The following table reports calculated distance to the site's neighbours and density of states near the Fermi level for 6 point defects in crystals that contain niobium. The calculations were made with rSCAN, and VASP 6.6.1 was used throughout.

```
crystal     crystal structure                     defect  mean distance to neighbours (Å)  DOS within 0.4 eV of the Fermi level (states/eV per atom)
TiTaNbN3                P-6m2                     25% Bi                             2.80                                                        0.4
ZrNb2             cubic Laves                     25% Hf                             3.27                                                        1.6
Hf4Nb2CN5               P-3m1                      20% O                             2.29                                                        0.3
TaNbC2                   R-3m  V-doped, cell of 28 atoms                             2.21                                                        0.3
NbMoSi2Ge2                 Pm                     25% In                             2.90                                                        0.5
NbSi2C3                  P3m1                    16.7% B                             2.08                                                        0.2
```

The distance to the site's neighbours ranges from 2.08 Å for NbSi2C3 with 16.7% B to 3.27 Å for ZrNb2 with 25% Hf. A tendency is apparent: the distance to the site's neighbours is mostly larger in those crystals where the density of states near the Fermi level is higher. The 3 crystals that contain carbon have a mean distance to the site's neighbours of 2.19 Å, while the remaining crystals have a mean of 2.99 Å.